## Calculated minimum direct gap and bulk modulus of crystals that contain selenium

The minimum direct gap and bulk modulus of 11 crystals that contain selenium are listed in the table below. All values were calculated at the r2SCAN+D3(BJ) level with the unnamed plane-wave code.

```
crystal,minimum direct gap (eV),bulk modulus (GPa)
Zn3CdSe4 (P-43m),1.6,64
Al4Se3S (P3m1),2.7,32
CdSe (wurtzite),1.1,54
ZrSe2 (P2_1/c),1.0,60
PH2SeC8F3 (P-1),1.7,13
GaSe (P-6m2),1.5,31
ZrSe2 (Pca2_1),1.1,81
Se2C (rutile),2.5,5
SeCO (R3m),4.5,7
ZrSe2 (I4_1/amd),0.4,51
ZrSe2 (CdI2 type),1.3,34
```

The lowest bulk modulus is obtained for Se2C, with 5 GPa, and the highest for ZrSe2 (Pca2_1), with 81 GPa. A higher bulk modulus is generally accompanied by a smaller minimum direct gap, although the trend is not strict. A deviation is observed for Zn3CdSe4 compared with ZrSe2 (I4_1/amd). Its bulk modulus is higher (64 GPa against 51 GPa), but its minimum direct gap (1.6 eV) is larger than that of ZrSe2 (I4_1/amd) (0.4 eV). A mean bulk modulus of 8 GPa is obtained for the 3 crystals that contain carbon, and one of 51 GPa for the remaining crystals.